# Density of states near the Fermi level and energy above the bulk calculated for sheets that contain tellurium

The table contains 6 sheets that contain tellurium together with their density of states near the Fermi level and energy above the bulk, which were calculated with rev-vdW-DF2 in Quantum ESPRESSO.

| crystal | form | DOS within 0.2 eV of the Fermi level (states/eV per atom) | energy above the bulk (J/m²) |
|---|---|---|---|
| Ti2Te2C | 3 layers | 0.79 | 0.3 |
| HfTiTe2Se2 | 2 layers | 0.33 | 0.4 |
| HfTaTe4 | 3 layers | 0.53 | 0.4 |
| CuTe | single layer | 0.34 | 0.4 |
| ZnSiTe3 | 3 layers | 0.47 | 0.4 |
| PtTeSe | 2 layers | 0.24 | 0.6 |

Crystals with a higher energy above the bulk tended to have a lower density of states near the Fermi level. Ti2Te2C came out with the highest density of states near the Fermi level, 0.79 states/eV per atom, and PtTeSe with the lowest density of states near the Fermi level, 0.24 states/eV per atom.